Each row of the table is one of 14 point defects in crystals that contain indium, and the columns give the change in volume per atom and distance to the site's neighbours. These numbers were not measured but calculated, with SevenNet-0 in SevenNet 0.13.0.

```
crystal	crystal structure	defect	change in volume (%)	mean distance to neighbours (Å)
In4CuAg	I422	Ni-doped, cell of 24 atoms	-2.90	2.7698
InTe	I4/mcm	25% Al	-2.39	2.6701
InN	zinc blende	Ti-doped, cell of 32 atoms	-2.23	1.9432
In3Sb2P	P3m1	S-doped, cell of 24 atoms	-1.77	2.6822
InSb	wurtzite	12.5% Cd	-0.83	2.8456
GaInSbAs	R3m	Cd-doped, cell of 28 atoms	-0.24	2.7178
AlInCO	P3m1	Sn-doped, cell of 36 atoms	0.13	2.1537
In2O3	Ia-3	Sn-doped, cell of 40 atoms	0.25	2.1281
GaIn2As3	P3m1	Ge-doped, cell of 36 atoms	0.32	2.5894
InCu3O2	R-3m	N-doped, cell of 24 atoms	0.34	1.8537
AlInS3	R32	Ge-doped, cell of 30 atoms	1.26	2.5534
Al4GaInAs6	C222	Sn-doped, cell of 24 atoms	1.86	2.6279
AlIn4Sb3N2	R3m	Se-doped, cell of 30 atoms	2.23	2.7912
AlGaIn2As4	R3m	Pb-doped, cell of 32 atoms	2.65	2.7715
```

Among these crystals, the distance to the site's neighbours is largest for InSb with 12.5% Cd, where it reaches 2.8456 Å. It is smallest for N-doped InCu3O2, at 1.8537 Å. Sorting the crystals by distance to the site's neighbours does not bring any order into the change in volume per atom. In this table, the two properties are not clearly related. Looking only at the distance to the site's neighbours, we could hardly tell Ni-doped In4CuAg (2.7698 Å) from Se-doped AlIn4Sb3N2 (2.7912 Å). Their change in volume per atom, however, is clearly different, with −2.90 % for Ni-doped In4CuAg and 2.23 % for Se-doped AlIn4Sb3N2. We can split the table into two groups. The 3 crystals that contain oxygen have an average distance to the site's neighbours of 2.0452 Å, and the other crystals average 2.6329 Å.